## Table of net spin moments per atom for crystals that contain chromium

Below are the net spin moments per atom of 19 crystals that contain chromium. The calculations used r2SCAN as implemented in VASP. The geometries used here come from earlier relaxations with PBE+U. No calculation is needed for the mean atomic mass, since the formula determines it. Calculations of this kind do not show whether all of these crystals can be made. Some of them exist only on paper.

```
crystal      structure  net moment per atom (μB)  mean atomic mass (u)
LiCrCuF6        P4_2nm                     0.222                    26
Cr4OF11             C2                     0.688                    27
MnCrO4            Cmcm                     0.833                    28
CaCrGeO5          C2/c                     0.250                    31
BaCr2P2O10        Fddd                     0.267                    31
Cr2SeO6       P4_2/mnm                     0.000                    31
Cr2FeO4         I4_1md                     0.000                    32
RbCr2F7           P2/m                     0.000                    32
Zn3Cr4O6F6       I-43m                     0.631                    32
Y4Cr3O12           R-3                     0.316                    37
CsCrNiF6          Imma                     0.000                    40
CrCdNiO4          Cmcm                     0.572                    41
Cr6BiSbO12       F-43m                     1.000                    42
Cr2WO6        P4_2/mnm                     0.666                    43
CrFe2Sb3O9        C2/m                     0.000                    45
Cr2Al2Bi2O9       Pbam                     0.000                    48
CrTlSnF7          Cmcm                     0.000                    51
Ba3CrO4F        I4/mcm                     0.000                    61
KCrTl2O3          Pnma                     0.417                    78
```

Sorting the rows by net spin moment per atom leaves the mean atomic mass without any recognisable pattern. Averaged over the 15 crystals that contain oxygen, the net spin moment per atom is 0.376 μB. For the rest it is 0.056 μB.